# Crystals of space group P-4m2 that contain antimony: calculated maximum zone-centre phonon frequency without LO shift, band gap and lattice parameter a

Using PBEsol as implemented in Quantum ESPRESSO 7.5, we computed the maximum zone-centre phonon frequency without LO shift, band gap and lattice parameter a of 8 crystals of space group P-4m2 that contain antimony. The table below summarizes these values.

| crystal | max. phonon at Γ, no LO shift (cm⁻¹) | band gap (eV) | a (Å) |
|---|---|---|---|
| In2SbAs | 197.21 | 0.0 | 4.46 |
| GaInSb2 | 199.71 | 0.0 | 4.46 |
| Ga2SbAs | 235.72 | 0.0 | 4.17 |
| In4SbAsP2 | 302.30 | 0.0 | 4.31 |
| GaAlSb2 | 325.34 | 0.4 | 4.34 |
| Al2SbAs | 355.88 | 0.6 | 4.18 |
| GaBSb2 | 513.34 | 0.0 | 3.97 |
| B2SbP | 702.28 | 0.5 | 3.43 |

The maximum zone-centre phonon frequency without LO shift and the lattice parameter a largely run against each other, so a higher maximum zone-centre phonon frequency without LO shift mostly comes with a smaller lattice parameter a. An exception is GaAlSb2: its maximum zone-centre phonon frequency without LO shift is higher than that of Ga2SbAs (325.34 cm⁻¹ against 235.72 cm⁻¹), yet its lattice parameter a is larger (4.34 Å against 4.17 Å).